Calculated volume per atom, density, lattice parameter b and density of states near the Fermi level of crystals of space group Pm that contain iridium

We calculate the volume per atom, density, lattice parameter b and density of states near the Fermi level of 10 crystals of space group Pm that contain iridium with PBEsol, using GPAW, and collect the results in the table below.

| crystal | volume per atom (Å³) | density (g/cm³) | b (Å) | DOS within 0.2 eV of the Fermi level (states/eV per atom) |
|---|---|---|---|---|
| Al4Pt3Ir | 14.96 | 12.29 | 4.14 | 0.33 |
| Ti3IrSi4 | 14.18 | 6.56 | 3.77 | 0.56 |
| Pd2PtIrGe4 | 15.75 | 11.74 | 3.62 | 0.29 |
| PtIr3Ge4 | 15.56 | 14.17 | 3.58 | 0.33 |
| PdPt2IrSi4 | 14.64 | 11.36 | 3.56 | 0.24 |
| NiPt2IrSi4 | 13.99 | 11.18 | 3.51 | 0.25 |
| Ni2PtIrSi2Ge2 | 13.87 | 10.57 | 3.45 | 0.26 |
| PdIr3Si3Ge | 14.56 | 11.97 | 3.42 | 0.23 |
| Co2NiIrGe4 | 13.59 | 10.07 | 3.37 | 0.47 |
| Co2PtIrSi4 | 12.95 | 9.90 | 3.23 | 0.27 |

In most cases a larger lattice parameter b comes with a larger volume per atom. A case that does not fit is the comparison of Al4Pt3Ir (lattice parameter b 4.14 Å, volume per atom 14.96 Å³) with Pd2PtIrGe4 (lattice parameter b 3.62 Å, volume per atom 15.75 Å³), where the larger lattice parameter b is accompanied by a smaller volume per atom. The lattice parameter b spans from 3.23 Å for Co2PtIrSi4 to 4.14 Å for Al4Pt3Ir.